The mean nearest-neighbour distance, density, formation energy and band gap shown for these 10 crystals that contain gallium come from LDA calculations run in VASP. Calculations with LDA usually underestimate volumes slightly, so the densities come out slightly too high. The calculations do not establish that each of these crystals can be made, and some exist only on paper.

```
crystal     structure  mean nearest-neighbour distance (Å)  density (g/cm³)  formation energy (eV/atom)  band gap (eV)
Sc2GaPO7           Cm                               1.7191              3.9                      -3.159            4.5
Sc3Ga2N5       I4/mmm                               2.1475              5.5                      -1.461            0.2
Ga2SeS           P3m1                               2.3755              4.7                      -0.626            1.1
Al2GaInS6          R3                               2.3843              4.0                      -0.928            1.7
GaHgS2          P-6m2                               2.4092              5.8                      -0.250            0.0
Ga3CoAu          P3m1                               2.4423             10.4                      -0.277            0.0
Ga5Sb2As2P        R3m                               2.4530              5.4                      -0.208            0.0
GaAgTeO           R3m                               2.5057              7.5                      -0.462            0.0
GaIr        CsCl type                               2.6033             16.0                      -0.418            0.0
GaIn6Sb7           R3                               2.7357              5.8                      -0.089            0.0
```

A larger band gap mostly goes with a smaller mean nearest-neighbour distance. Al2GaInS6 runs against this: its band gap is larger than that of Sc3Ga2N5 (1.7 eV against 0.2 eV), yet its mean nearest-neighbour distance is larger (2.3843 Å against 2.1475 Å). The mean nearest-neighbour distance ranges from 1.7191 Å for Sc2GaPO7 to 2.7357 Å for GaIn6Sb7.